Results for crystals that contain oxygen: band gaps

This table holds calculated values of the band gaps for 12 crystals that contain oxygen, obtained with AM05 in ABINIT. A relaxation with HSE06 provides the crystal structures used here. The column for mean atomic mass comes from the formula alone and not from the calculations.

```
crystal    structure  mean atomic mass (u)  band gap (eV)
MgHfO3           R-3                 50.16          5.070
SrBi2O6        P-31m                 66.84          1.443
Sr2CuAuO4       C2/m                 62.47          1.195
Sr2AgAuO4       C2/m                 68.01          1.466
BaO        NiAs type                 76.66          2.391
SrSnO3        I4/mcm                 50.87          1.872
W2SO5           P4mm                 59.97          0.575
SiO2           I-42d                 20.03          5.980
SnO2           I-42d                 50.24          2.529
MgTiO3           R-3                 24.03          3.697
Na2CO3      P6_3/mmc                 17.66          3.349
Mg2HfTiO6         R3                 37.10          3.905
```

SiO2 has the largest band gap in the table, 5.980 eV, and W2SO5 has the smallest, 0.575 eV. The mean atomic mass and the band gap largely run against each other: a higher mean atomic mass usually comes with a smaller band gap. The tendency does not hold for BaO and W2SO5. With 76.66 u against 59.97 u, BaO has the higher mean atomic mass, yet its band gap is larger: 2.391 eV against 0.575 eV. Another exception appears with MgHfO3 and Na2CO3. The mean atomic mass of MgHfO3 is higher, 50.16 u compared with 17.66 u for Na2CO3, but its band gap (5.070 eV) is larger than that of Na2CO3 (3.349 eV).

As is usual for AM05, the calculated band gaps fall short of measured ones.